Using PBEsol as implemented in the unnamed plane-wave code, we computed the bulk modulus and longitudinal speed of sound of 8 crystals of space group R3m. The table below summarizes these values.

\begin{tabular}{lrr}
\hline
crystal & bulk modulus (GPa) & longitudinal speed of sound (km/s) \\
\hline
AlIn4Sb5 & 44.39 & 3.7 \\
Mg2Zn5Te6S & 47.02 & 3.8 \\
Al3GaInSb5 & 50.72 & 4.3 \\
In4SbP3 & 58.09 & 4.2 \\
Ga5AsP4 & 81.61 & 5.8 \\
Cu3AgGe4P4S4 & 83.38 & 5.3 \\
Ge2SnN4 & 205.49 & 7.4 \\
HfVMoC2 & 239.52 & 6.6 \\
\hline
\end{tabular}

Crystals with a higher bulk modulus tend to have a higher longitudinal speed of sound as well. An exception is In4SbP3: its bulk modulus is higher than that of Al3GaInSb5 (58.09 GPa against 50.72 GPa), yet its longitudinal speed of sound is lower (4.2 km/s against 4.3 km/s). The mean longitudinal speed of sound is 4.1 km/s among the 3 crystals that contain indium and 5.8 km/s among the rest.